Zirconium-doped crystals and their calculated change in volume per atom and distance to the site's neighbours

Calculations with PBEsol in the unnamed code yielded the change in volume per atom and distance to the site's neighbours of 16 zirconium-doped crystals, which are listed below.

| crystal | crystal structure | defect | change in volume (%) | mean distance to neighbours (Å) |
|---|---|---|---|---|
| MgTaNbO6 | P-42_1m | Zr-doped, cell of 36 atoms | 1.3 | 2.0777 |
| SrHfTiPbO6 | Pmm2 | Zr-doped, cell of 40 atoms | 0.3 | 2.0778 |
| KNbO3 | Amm2 | Zr-doped, cell of 40 atoms | 1.3 | 2.0874 |
| LuTa2InO8 | P2 | Zr-doped, cell of 48 atoms | -0.2 | 2.1188 |
| In2O3 | R-3c | Zr-doped, cell of 30 atoms | 1.2 | 2.1249 |
| ScCu2N2Cl | P-6m2 | Zr-doped, cell of 24 atoms | 0.9 | 2.2356 |
| Hf4TiN5 | I4/mmm | Zr-doped, cell of 50 atoms | 0.1 | 2.2501 |
| Y3Sc4N7 | C2/m | Zr-doped, cell of 42 atoms | -0.1 | 2.2604 |
| Ta4VC5 | R-3m | Zr-doped, cell of 40 atoms | 0.7 | 2.2609 |
| BaNbS3 | P6_3/mmc | Zr-doped, cell of 30 atoms | 1.4 | 2.5450 |
| Cu3BiSe4 | I-42m | Zr-doped, cell of 32 atoms | -1.1 | 2.5638 |
| InAs | zinc blende | Zr-doped, cell of 54 atoms | 0.4 | 2.6072 |
| HfTiSi2Ge2 | F222 | Zr-doped, cell of 36 atoms | 1.2 | 2.8249 |
| Ag | fcc | Zr-doped, cell of 27 atoms | 1.2 | 2.8887 |
| TiAg | P4/nmm | Zr-doped, cell of 32 atoms | 1.2 | 2.9017 |
| Th3Na | Cu3Au type | Zr-doped, cell of 32 atoms | -0.6 | 3.4329 |

No clear relation between the change in volume per atom and the distance to the site's neighbours is apparent in these data. Among the crystals considered, Zr-doped Th3Na has the largest distance to the site's neighbours (3.4329 Å) and Zr-doped MgTaNbO6 the smallest (2.0777 Å). The 5 crystals that contain oxygen have a mean distance to the site's neighbours of 2.0973 Å, compared with 2.6156 Å for the remainder.